## Computed shear modulus, linear thermal expansion coefficient at 300 K, entropy at 298 K and elastic constant C33 for a set of crystals of space group R-3m

This table contains 6 crystals of space group R-3m. Their shear modulus, linear thermal expansion coefficient at 300 K, entropy at 298 K and elastic constant C33 were not taken from experiment but calculated with PET-OMAD-S in UPET.

| crystal | shear modulus (GPa) | linear thermal expansion at 300 K (×10⁻⁶/K) | entropy at 298 K (J/(K·mol of atoms)) | C33 (GPa) |
|---|---|---|---|---|
| Bi | 14 | 10.8 | 54.98 | 39.6 |
| NaYSe2 | 25 | 25.4 | 37.84 | 57.5 |
| CdPb3S4 | 24 | 21.0 | 43.77 | 84.9 |
| Al3Ag | 36 | 20.9 | 30.53 | 133.7 |
| NiCu | 76 | 12.9 | 28.70 | 334.0 |
| Al2PN | 54 | 12.2 | 19.28 | 336.1 |

- The entropy at 298 K and the elastic constant C33 largely run in opposite directions: the higher the elastic constant C33, the lower the entropy at 298 K in most cases.
- An exception to this tendency is CdPb3S4: its elastic constant C33 is higher than that of NaYSe2 (84.9 GPa against 57.5 GPa), yet its entropy at 298 K is higher (43.77 J/(K·mol of atoms) against 37.84 J/(K·mol of atoms)).
- Among the listed crystals, the entropy at 298 K of Bi is highest and that of Al2PN is lowest, with 54.98 J/(K·mol of atoms) and 19.28 J/(K·mol of atoms) respectively.